### Point defects in crystals that contain hafnium: change in volume per atom, distance to the site's neighbours and density of states near the Fermi level

The values in the following table are change in volume per atom, distance to the site's neighbours and density of states near the Fermi level for 10 point defects in crystals that contain hafnium, all computed with PBEsol in the unnamed plane-wave code.

\begin{tabular}{lrrrrr}
\hline
crystal & crystal structure & defect & change in volume (\%) & mean distance to neighbours (Å) & DOS within 0.4 eV of the Fermi level (states/eV per atom) \\
\hline
Hf3Ni2Si3 & Cmcm & 16.7\% Ge & 0.73 & 2.45 & 0.5 \\
Hf3W3C5 & Cm & 20\% B & 1.97 & 2.25 & 0.3 \\
Hf4Ti3N7 & R-3m & 3.57\% O & 0.10 & 2.26 & 0.3 \\
ZrHfN2 & P4/mmm & 25\% Pb, +1\% biaxial strain in the (001) plane & 2.49 & 2.42 & 0.3 \\
HfC & rock salt & Br-doped, cell of 32 atoms & 3.69 & 2.52 & 0.2 \\
HfTaCN & Cm & Mo-doped, cell of 24 atoms & -1.63 & 2.20 & 0.3 \\
Hf4TiC5 & R-3m & Mn-doped, cell of 30 atoms & -1.90 & 2.21 & 0.2 \\
Hf3GaC & Cmcm & 16.7\% Mn & -5.28 & 2.05 & 0.6 \\
HfCo2 & cubic Laves & Ni-doped, cell of 24 atoms & 0.51 & 2.41 & 1.2 \\
HfTa2C3 & I4/mmm & O-doped, cell of 30 atoms & 0.18 & 2.32 & 0.3 \\
\hline
\end{tabular}

Br-doped HfC has the largest change in volume per atom here, at 3.69 %, and Hf3GaC with 16.7% Mn the smallest, at −5.28 %. Crystals with a larger distance to the site's neighbours tend to have a larger change in volume per atom as well, though not in every case. For Ni-doped HfCo2 and Hf3W3C5 with 20% B the order is different: Ni-doped HfCo2 has the larger distance to the site's neighbours (2.41 Å versus 2.25 Å), while its change in volume per atom (0.51 %) is smaller than that of Hf3W3C5 with 20% B (1.97 %).